# Computed electron affinity, band gap and ionisation energy for a set of sheets that contain sulfur

The table contains 9 sheets that contain sulfur. For each crystal it shows the electron affinity, band gap and ionisation energy, calculated with rVV10 in Quantum ESPRESSO 7.5.

| crystal | form | electron affinity (eV) | band gap (eV) | ionisation energy (eV) |
|---|---|---|---|---|
| MoS2 | single layer | 4.5 | 1.604 | 6.08 |
| SnS | single layer | 3.3 | 1.499 | 4.79 |
| GeS | 3 layers | 3.6 | 1.498 | 5.12 |
| PtGeSe2S2 | single layer | 5.0 | 1.101 | 6.09 |
| Bi2S3 | single layer | 5.5 | 1.092 | 6.61 |
| InS | turned 180°, S over a hollow | 5.2 | 1.008 | 6.18 |
| Sb2S3 | single layer | 5.4 | 0.755 | 6.12 |
| HfS2 | 2 layers | 6.0 | 0.754 | 6.74 |
| PdS2 | 4 layers | 4.9 | 0.216 | 5.08 |

When the crystals are compared by ionisation energy, those with a higher ionisation energy mostly also have a larger electron affinity. MoS2 and PdS2 do not follow this tendency. MoS2 has the higher ionisation energy (6.08 eV against 5.08 eV), but its electron affinity is smaller (4.5 eV against 4.9 eV).